Crystals that contain calcium: calculated band gap and effective electron mass

The following table summarises calculated band gap and effective electron mass for 11 crystals that contain calcium, obtained with LDA in GPAW. The geometries were taken from an earlier relaxation with PBE. The mean atomic mass given in the table is not a calculated result but follows directly from the chemical formula.

```
crystal           structure  mean atomic mass (u)  band gap (eV)  electron mass (mₑ)
CaCdAsBr               Pmm2                    77          0.904               0.241
Ca2SbF                 R-3m                    55          0.727               0.263
CsCaF3     cubic perovskite                    46          6.544               0.447
CaHfO3     cubic perovskite                    53          3.512               0.500
CaF2                   Pnma                    26          7.100               0.518
CaCdF4                 R-3m                    38          3.947               0.538
BaCaHf2O6              P4mm                    63          3.279               0.548
CaLiAlF6              P-31c                    21          7.302               0.575
CaYGaO4                I4mm                    38          3.675               0.618
CaLiInF6              P-31c                    31          5.237               0.650
CaHgGeSe3               P-6                    92          0.573               1.493
```

The mean atomic mass and the band gap broadly move in opposite directions. Where the mean atomic mass is higher, the band gap is usually smaller. Comparing CsCaF3 with CaCdF4 shows a departure from the tendency: CsCaF3 has the higher mean atomic mass (46 u versus 38 u) but the larger band gap (6.544 eV versus 3.947 eV). The 6 crystals that contain fluorine have a mean band gap of 5.143 eV, while the mean for the remaining crystals is 2.389 eV. The band gap ranges from 0.573 eV for CaHgGeSe3 to 7.302 eV for CaLiAlF6.